The table below lists 17 crystals of space group Amm2. For each crystal it gives the formation energy and mean nearest-neighbour distance. All values were calculated with PBE in the unnamed plane-wave code.

```json
[
  {"crystal": "MgCdSn2PbS5", "formation energy (eV/atom)": -0.6207, "mean nearest-neighbour distance (Å)": 2.6628},
  {"crystal": "ZrHf3As3C", "formation energy (eV/atom)": -0.9055, "mean nearest-neighbour distance (Å)": 2.4890},
  {"crystal": "ZrHf3P3C", "formation energy (eV/atom)": -1.1509, "mean nearest-neighbour distance (Å)": 2.4623},
  {"crystal": "Al2Ga2AsP3", "formation energy (eV/atom)": -0.4973, "mean nearest-neighbour distance (Å)": 2.3947},
  {"crystal": "BaSrPt2Sb6", "formation energy (eV/atom)": -0.5329, "mean nearest-neighbour distance (Å)": 2.8738},
  {"crystal": "Co9Pd", "formation energy (eV/atom)": 0.0274, "mean nearest-neighbour distance (Å)": 2.4649},
  {"crystal": "Sr4Al2PN", "formation energy (eV/atom)": -0.3805, "mean nearest-neighbour distance (Å)": 2.7771},
  {"crystal": "BaSrTa2O6", "formation energy (eV/atom)": -2.6970, "mean nearest-neighbour distance (Å)": 2.1827},
  {"crystal": "CoNi2B3", "formation energy (eV/atom)": -0.2886, "mean nearest-neighbour distance (Å)": 1.9419},
  {"crystal": "HfCo2WO8", "formation energy (eV/atom)": -1.6990, "mean nearest-neighbour distance (Å)": 1.8316},
  {"crystal": "Ge4SnPb3", "formation energy (eV/atom)": 0.1991, "mean nearest-neighbour distance (Å)": 2.7448},
  {"crystal": "In4SbAsP2", "formation energy (eV/atom)": -0.1739, "mean nearest-neighbour distance (Å)": 2.6412},
  {"crystal": "AlIn3P2N2", "formation energy (eV/atom)": -0.0739, "mean nearest-neighbour distance (Å)": 2.2100},
  {"crystal": "TiCo4Mo5Si6", "formation energy (eV/atom)": -0.4761, "mean nearest-neighbour distance (Å)": 2.3372},
  {"crystal": "K5LiS6", "formation energy (eV/atom)": -0.8899, "mean nearest-neighbour distance (Å)": 2.5982},
  {"crystal": "RbK5S6", "formation energy (eV/atom)": -0.9485, "mean nearest-neighbour distance (Å)": 2.6852},
  {"crystal": "HfTiFe2H2", "formation energy (eV/atom)": -0.1965, "mean nearest-neighbour distance (Å)": 1.8697}
]
```

Let us start with the mean nearest-neighbour distance. BaSrPt2Sb6 has the largest mean nearest-neighbour distance in the table, at 2.8738 Å. HfCo2WO8 has the smallest, at 1.8316 Å. Sorting the crystals by mean nearest-neighbour distance does not sort them by formation energy. No clear link between the two appears here. A similar mean nearest-neighbour distance does not mean a similar formation energy. BaSrTa2O6 has 2.1827 Å and AlIn3P2N2 has 2.2100 Å. Yet their formation energy values are -2.6970 eV/atom and -0.0739 eV/atom.